# Calculated volume per atom and density of elemental crystals

In this table you will find 8 elemental crystals. I computed their volume per atom and density with r2SCAN+D4, running GPAW.

| crystal | volume per atom (Å³) | density (g/cm³) |
|---|---|---|
| La (hcp) | 37.55 | 6.1 |
| Ge (P4_32_12) | 20.56 | 5.9 |
| C (P6_3/mmc) | 5.61 | 3.6 |
| Re (hcp) | 14.58 | 21.2 |
| Y (hcp) | 33.19 | 4.4 |
| Sb (R-3m) | 30.78 | 6.6 |
| Ge (I4_1/amd) | 18.37 | 6.6 |
| W (fcc) | 16.16 | 18.9 |

I can make out no clear relation between volume per atom and density in this table. In these notes the density is always mean atomic mass divided by volume per atom, in u over Å³, times 1.6605 for g/cm³. I find the largest volume per atom for La, at 37.55 Å³, and the smallest for C, at 5.61 Å³.